Density of states near the Fermi level and work function across films that contain niobium

Calculations with PBEsol in CP2K gave the density of states near the Fermi level and work function listed here. The table holds 17 films that contain niobium.

```
crystal          crystal structure                     film  DOS within 0.2 eV of the Fermi level (states/eV per atom)  work function (eV)
Y2Nb2AgPd(110)                   –   9 Å, Ag at the surface                                                        1.2                 3.5
Ta5Nb9Au6(110)                   –  12 Å, Au at the surface                                                        1.0                 4.8
TaNbRu2(110)                P4/mmm                    4.3 Å                                                        1.0                 4.6
Ta5Nb9Ag6(110)                   –  12 Å, Ag at the surface                                                        1.0                 4.4
Y2Nb2NiPd(110)                   –   9 Å, Ni at the surface                                                        0.9                 3.3
Ti2NbAl3(10-10)              P-3m1                   11.7 Å                                                        0.8                 4.2
TaNbN2(100)                   Imm2                    4.4 Å                                                        0.8                 4.1
NbRh(101)                        –  11 Å, Nb at the surface                                                        0.7                 4.6
Nb2Cr2CN(010)               P2_1/m                    9.1 Å                                                        0.7                 4.0
TiNbSi4(110)                  F222                    6.2 Å                                                        0.6                 4.4
Hf3Nb2Ru5(110)                   –  11 Å, Nb at the surface                                                        0.6                 4.7
Nb2C(100)                     Pnma                   16.3 Å                                                        0.5                 3.3
TaNbAsP(100)                  Imm2                    6.7 Å                                                        0.5                 4.9
NbN(10-10)               NiAs type                    7.7 Å                                                        0.5                 3.6
TiNbO4(100)                      –   13 Å, O at the surface                                                        0.4                 5.0
TaNbC2(110)                 P4/mmm                    8.9 Å                                                        0.4                 3.8
NbSiC2(10-10)               P6_3mc                   13.9 Å                                                        0.3                 4.9
```

Sorting by work function gives no clear order in density of states near the Fermi level. The two look unrelated in this set.